The following table contains the minimum direct gap, volume per atom and formation energy of 10 crystals that contain oxygen. None of the values are measured. They were obtained from calculations with r2SCAN in the unnamed plane-wave code.

| crystal | structure | minimum direct gap (eV) | volume per atom (Å³) | formation energy (eV/atom) |
|---|---|---|---|---|
| NbAlO4 | Pbcn | 3.31 | 10.0 | −3.076 |
| ZrHf2SiO8 | Pmm2 | 2.44 | 10.7 | −3.201 |
| HfTiO4 | P2_1/c | 2.55 | 11.5 | −3.519 |
| SrTi2GeO6 | P4/mmm | 2.53 | 11.7 | −2.778 |
| Li2NbBiO6 | P4/m | 0.61 | 12.0 | −1.887 |
| Zn4SiSnO8 | I-4 | 2.41 | 12.3 | −1.884 |
| MgAlPO5 | P2_1/c | 5.96 | 12.4 | −2.952 |
| WMoO6 | P42_12 | 0.84 | 13.6 | −2.176 |
| W2TeO9 | Cmmm | 1.79 | 14.7 | −1.805 |
| RbKSn2O3 | R-3m | 1.41 | 22.4 | −1.577 |

The formation energy ranges from −3.519 eV/atom for HfTiO4 to −1.577 eV/atom for RbKSn2O3. As a rule, though not without exceptions, the crystals whose formation energy is higher are also those whose volume per atom is larger. Not every pair follows this rule. With −3.076 eV/atom against −3.519 eV/atom, NbAlO4 has a higher formation energy than HfTiO4, but its volume per atom is smaller: 10.0 Å³ compared with 11.5 Å³.